# Fermi velocities in crystals that contain molybdenum

Here we collect the Fermi velocities of 8 crystals that contain molybdenum. The values come from calculations with r2SCAN, run in VASP. Before these calculations, the structures were relaxed with a different method, PBE. The mean atomic mass is not a calculated result. It follows from the formula.

```
crystal            mean atomic mass (u)  mean Fermi velocity (×10⁵ m/s)
NbMo3 (Cmmm)                       95.2                             7.1
ReMo (CsCl type)                  141.1                             6.4
MoC (WC type)                      54.0                             5.8
TiMo2 (Fmmm)                       79.9                             4.7
TiCr2Mo (Heusler)                  62.0                             4.2
TiMoN (R3m)                        52.6                             4.1
CoMoSi2 (P4/mmm)                   52.8                             3.7
TiAlCoMo (Pmmm)                    57.4                             3.1
```

In this table, the Fermi velocity of NbMo3 is the highest, at 7.1 ×10⁵ m/s. That of TiAlCoMo is the lowest, at 3.1 ×10⁵ m/s. There is a trend between the mean atomic mass and the Fermi velocity. Crystals with a higher mean atomic mass mostly show a higher Fermi velocity. TiCr2Mo and MoC go against this trend. TiCr2Mo has the higher mean atomic mass of the two, 62.0 u against 54.0 u. Yet its Fermi velocity is lower: 4.2 ×10⁵ m/s against 5.8 ×10⁵ m/s.